**Exercise: density and mean nearest-neighbour distance for a set of crystals that contain oxygen**

Here 6 crystals that contain oxygen are set out with their density and mean nearest-neighbour distance. None of these figures is measured: each was computed with r2SCAN+D4 in the unnamed plane-wave code.

| crystal | structure | density (g/cm³) | mean nearest-neighbour distance (Å) |
|---|---|---|---|
| Li2O | antifluorite | 2.092 | 1.97 |
| KClO3 | P2_1/m | 2.446 | 1.75 |
| CaBeO4 | P2_1/c | 3.355 | 1.67 |
| MgZnO2 | R-3m | 5.359 | 2.10 |
| LaAlO3 | R-3c | 6.561 | 2.02 |
| In4CN2O | I-42m | 6.736 | 2.16 |

- As a general tendency, where the mean nearest-neighbour distance is larger, the density is higher too.
- This does not hold for every pair. Although the mean nearest-neighbour distance of Li2O (1.97 Å) is larger than that of CaBeO4 (1.67 Å), the density of Li2O is lower: 2.092 g/cm³ against 3.355 g/cm³.
- The density is highest for In4CN2O (6.736 g/cm³) and lowest for Li2O (2.092 g/cm³).